Calculations with PBEsol in VASP gave the volume per atom and density of 11 crystals of space group C2/m. The table shows the results. The mean atomic mass is not a calculated result. It follows from the formula.

```json
[
  {"crystal": "Al3Cu3Ir2", "mean atomic mass (u)": 82.00, "volume per atom (Å³)": 13.0, "density (g/cm³)": 10.5},
  {"crystal": "Hg2Pd3PtTe6", "mean atomic mass (u)": 140.09, "volume per atom (Å³)": 24.0, "density (g/cm³)": 9.7},
  {"crystal": "HfW2Si6", "mean atomic mass (u)": 79.41, "volume per atom (Å³)": 14.2, "density (g/cm³)": 9.3},
  {"crystal": "MgHf4Al6Au", "mean atomic mass (u)": 91.43, "volume per atom (Å³)": 17.4, "density (g/cm³)": 8.7},
  {"crystal": "V5SnN6", "mean atomic mass (u)": 38.12, "volume per atom (Å³)": 9.2, "density (g/cm³)": 6.9},
  {"crystal": "TiSn3O8", "mean atomic mass (u)": 44.33, "volume per atom (Å³)": 11.8, "density (g/cm³)": 6.3},
  {"crystal": "Ti5MoN6", "mean atomic mass (u)": 34.94, "volume per atom (Å³)": 9.4, "density (g/cm³)": 6.2},
  {"crystal": "Cu4SiSnO8", "mean atomic mass (u)": 37.78, "volume per atom (Å³)": 10.5, "density (g/cm³)": 6.0},
  {"crystal": "Ti3SiSe8", "mean atomic mass (u)": 66.95, "volume per atom (Å³)": 20.6, "density (g/cm³)": 5.4},
  {"crystal": "Sr3PbF8", "mean atomic mass (u)": 51.84, "volume per atom (Å³)": 16.3, "density (g/cm³)": 5.3},
  {"crystal": "K4NiPdAs4", "mean atomic mass (u)": 62.12, "volume per atom (Å³)": 26.6, "density (g/cm³)": 3.9}
]
```

In most cases, a higher mean atomic mass comes with a larger volume per atom. Al3Cu3Ir2 and K4NiPdAs4 go against this trend. Al3Cu3Ir2 has the higher mean atomic mass of the two, 82.00 u against 62.12 u. Yet its volume per atom is smaller: 13.0 Å³ against 26.6 Å³. The volume per atom is largest for K4NiPdAs4, at 26.6 Å³. It is smallest for V5SnN6, at 9.2 Å³. A mean volume per atom of 10.5 Å³ holds for the 3 crystals that contain tin. The other crystals have a mean volume per atom of 17.7 Å³.